This table holds Poisson's ratio and Young's modulus of 10 crystals that contain caesium, each computed with PET-MAD-S 1.6+D3(BJ) using UPET.

| crystal | structure | Poisson's ratio | Young's modulus (GPa) |
|---|---|---|---|
| Cs2CdCl2F2 | P4/mmm | 0.37 | 18.7 |
| Cs2MgCdBr6 | P-3m1 | 0.34 | 16.2 |
| CsSnBr3 | cubic perovskite | 0.31 | 26.0 |
| Cs7KF8 | Fm-3m | 0.30 | 31.7 |
| CsRbSnF6 | P3m1 | 0.28 | 38.9 |
| CsRbTiF6 | P3m1 | 0.27 | 44.1 |
| Cs3Rb2Ca2As3 | Imm2 | 0.25 | 32.4 |
| Cs5Ca2As3 | I4/mmm | 0.25 | 33.3 |
| Cs4RbCa2As3 | I4/mmm | 0.25 | 32.5 |
| Cs2SnF6 | Fm-3m | 0.13 | 42.3 |

The Poisson's ratio ranges from 0.13 for Cs2SnF6 to 0.37 for Cs2CdCl2F2. Crystals with a higher Young's modulus mostly have a lower Poisson's ratio. Not every pair follows this. For CsRbSnF6 the Young's modulus is 38.9 GPa, for Cs3Rb2Ca2As3 it is 32.4 GPa, yet the Poisson's ratio of CsRbSnF6, at 0.28, is higher than the 0.25 of Cs3Rb2Ca2As3. Likewise, CsRbTiF6 has a higher Young's modulus than Cs5Ca2As3 (44.1 GPa against 33.3 GPa) while its Poisson's ratio (0.27) is higher than that of Cs5Ca2As3 (0.25).